**Table of maximum shift of a host atom, outward shift of the neighbours and gap between filled and empty levels for tellurium vacancies**

The table lists the maximum shift of a host atom, outward shift of the neighbours and gap between filled and empty levels of 13 tellurium vacancies, calculated with PBEsol in VASP.

```json
[
  {"crystal": "Mg2Zn4Te3S3", "crystal structure": "P3m1", "defect": "Te vacancy (site 3 of 3), cell of 35 atoms", "max. shift of a host atom (Å)": 0.64, "mean outward shift of neighbours (Å)": -0.384, "gap between filled and empty levels (eV)": 0.552},
  {"crystal": "Zn2TeSe", "crystal structure": "P-4m2", "defect": "Te vacancy, cell of 31 atoms", "max. shift of a host atom (Å)": 0.83, "mean outward shift of neighbours (Å)": -0.155, "gap between filled and empty levels (eV)": 1.331},
  {"crystal": "ZnCdHgTe3", "crystal structure": "P3m1", "defect": "Te vacancy (next to 3 Hg and 1 Zn), cell of 23 atoms", "max. shift of a host atom (Å)": 1.36, "mean outward shift of neighbours (Å)": -0.154, "gap between filled and empty levels (eV)": 0.722},
  {"crystal": "Bi4Te5Se", "crystal structure": "–", "defect": "Te vacancy (site 2 of 3), sheet, cell of 19 atoms", "max. shift of a host atom (Å)": 0.15, "mean outward shift of neighbours (Å)": -0.077, "gap between filled and empty levels (eV)": 0.460},
  {"crystal": "ZnHg4Te5", "crystal structure": "R3m", "defect": "Te vacancy (site 4 of 5), cell of 29 atoms", "max. shift of a host atom (Å)": 2.44, "mean outward shift of neighbours (Å)": -0.041, "gap between filled and empty levels (eV)": 0.000},
  {"crystal": "Mg2ZnCdTe4", "crystal structure": "Pm", "defect": "Te vacancy (next to 1 Cd, 1 Mg and 2 Zn), cell of 31 atoms", "max. shift of a host atom (Å)": 1.34, "mean outward shift of neighbours (Å)": -0.041, "gap between filled and empty levels (eV)": 1.389},
  {"crystal": "LiSbTe2", "crystal structure": "P-3m1", "defect": "Te vacancy, cell of 35 atoms", "max. shift of a host atom (Å)": 0.26, "mean outward shift of neighbours (Å)": -0.039, "gap between filled and empty levels (eV)": 0.540},
  {"crystal": "PdPtTe4", "crystal structure": "P2_1/c", "defect": "Te vacancy (next to 2 Pd, 1 Pt and 1 Te), cell of 23 atoms", "max. shift of a host atom (Å)": 0.23, "mean outward shift of neighbours (Å)": 0.010, "gap between filled and empty levels (eV)": 0.000},
  {"crystal": "ZnTe", "crystal structure": "P6_222", "defect": "Te vacancy, cell of 23 atoms", "max. shift of a host atom (Å)": 1.65, "mean outward shift of neighbours (Å)": 0.016, "gap between filled and empty levels (eV)": 0.428},
  {"crystal": "Be2Hg5Te7", "crystal structure": "R3m", "defect": "Te vacancy (site 1 of 7), cell of 41 atoms", "max. shift of a host atom (Å)": 3.64, "mean outward shift of neighbours (Å)": 0.021, "gap between filled and empty levels (eV)": 0.000},
  {"crystal": "PtTe2", "crystal structure": "Pa-3", "defect": "Te vacancy, cell of 23 atoms", "max. shift of a host atom (Å)": 0.26, "mean outward shift of neighbours (Å)": 0.123, "gap between filled and empty levels (eV)": 0.000},
  {"crystal": "InSb3Te6", "crystal structure": "–", "defect": "Te vacancy (site 1 of 6), sheet, cell of 19 atoms", "max. shift of a host atom (Å)": 0.24, "mean outward shift of neighbours (Å)": 0.124, "gap between filled and empty levels (eV)": 0.000},
  {"crystal": "HfTe2", "crystal structure": "–", "defect": "Te vacancy, sheet, cell of 35 atoms", "max. shift of a host atom (Å)": 0.40, "mean outward shift of neighbours (Å)": 0.400, "gap between filled and empty levels (eV)": 0.000}
]
```

Of all entries, the Te vacancy in HfTe2 has the largest outward shift of the neighbours (0.400 Å) and the Te vacancy in Mg2Zn4Te3S3 the smallest outward shift of the neighbours (-0.384 Å). Crystals with a larger gap between filled and empty levels mostly have a smaller outward shift of the neighbours. The tendency does not hold for the Te vacancy in ZnTe and the Te vacancy in ZnHg4Te5. Although the Te vacancy in ZnTe has a larger gap between filled and empty levels (0.428 eV against 0.000 eV), its outward shift of the neighbours of 0.016 Å is larger than the -0.041 Å of the Te vacancy in ZnHg4Te5. The mean outward shift of the neighbours is -0.127 Å among the 6 crystals that contain zinc and 0.080 Å among the rest.